# Lattice parameter a and maximum zone-centre phonon frequency without LO shift across crystals with the rock-salt structure

This table holds lattice parameter a and maximum zone-centre phonon frequency without LO shift for 11 crystals with the rock-salt structure. The values come from RPBE calculations in SIESTA 5.4.2.

| crystal | a (Å) | max. phonon at Γ, no LO shift (cm⁻¹) |
|---|---|---|
| AlN | 4.08 | 441.2 |
| NbN | 4.45 | 354.6 |
| TiC | 4.36 | 496.1 |
| HfC | 4.68 | 417.8 |
| InN | 4.77 | 250.1 |
| InS | 5.79 | 105.1 |
| HfN | 4.58 | 458.7 |
| LaP | 6.11 | 154.3 |
| NbC | 4.51 | 512.4 |
| YN | 4.94 | 159.9 |
| TaC | 4.49 | 530.1 |

The largest lattice parameter a belongs to LaP, the smallest to AlN. The maximum zone-centre phonon frequency without LO shift tends to be lower where the lattice parameter a is larger. One exception: HfN has a larger lattice parameter a than NbN (4.58 Å against 4.45 Å), while its maximum zone-centre phonon frequency without LO shift is higher (458.7 cm⁻¹ against 354.6 cm⁻¹). Likewise, NbC has a larger lattice parameter a than AlN (4.51 Å against 4.08 Å), while its maximum zone-centre phonon frequency without LO shift is higher: 512.4 cm⁻¹ against 441.2 cm⁻¹. NbN and TaC have nearly the same lattice parameter a (4.45 Å and 4.49 Å) but clearly different maximum zone-centre phonon frequency without LO shift: 354.6 cm⁻¹ against 530.1 cm⁻¹.